Calculated distance to the site's neighbours, substitution energy and change in volume per atom of 11 silicon-doped crystals (PET-OMat-S, UPET).

\begin{tabular}{lrrrrr}
\hline
crystal & crystal structure & defect & mean distance to neighbours (Å) & substitution energy (eV) & change in volume (\%) \\
\hline
Ge & P6\_3/mmc & Si-doped, −2\% biaxial strain in the (0001) plane, cell of 36 atoms & 2.420 & 0.04 & -0.225 \\
Al4CoNi3 & Im-3m & Si-doped, cell of 32 atoms & 2.426 & 0.29 & -0.590 \\
Al2CoCu & P4/mmm & Si-doped, cell of 32 atoms & 2.675 & 0.48 & -0.473 \\
Al3NiPt & Cm & Si-doped, −0.5\% biaxial strain in the (11-20) plane, cell of 30 atoms & 2.751 & 0.52 & -0.194 \\
GaAlAs2 & P2/m & Si-doped, cell of 32 atoms & 2.422 & 0.76 & -0.327 \\
GaIn3BiAs3 & Amm2 & Si-doped, cell of 32 atoms & 2.576 & 0.89 & -0.912 \\
GaAlN2 & Cm & Si-doped, cell of 36 atoms & 1.795 & 1.01 & -0.812 \\
AlInBiAs & R3m & Si-doped, cell of 28 atoms & 2.576 & 1.19 & -0.489 \\
MgSe & rock salt & Si-doped, cell of 54 atoms & 2.754 & 4.66 & 0.516 \\
CaMgF4 & P4/mmm & Si-doped, cell of 24 atoms & 2.313 & 6.88 & -0.742 \\
AlN & zinc blende & Si-doped, cell of 54 atoms & 2.237 & 8.58 & 3.355 \\
\hline
\end{tabular}

Across the table, distance to the site's neighbours and substitution energy vary without a clear relation. Si-doped Al3NiPt and Si-doped MgSe have nearly the same distance to the site's neighbours (2.751 Å and 2.754 Å) but a clearly different substitution energy (0.52 eV and 4.66 eV). At 8.58 eV, the substitution energy of Si-doped AlN is the highest substitution energy in the table. At 0.04 eV, that of Si-doped Ge is the lowest substitution energy.

Each defect is neutral, and its energy assumes exchange of atoms with the pure elements.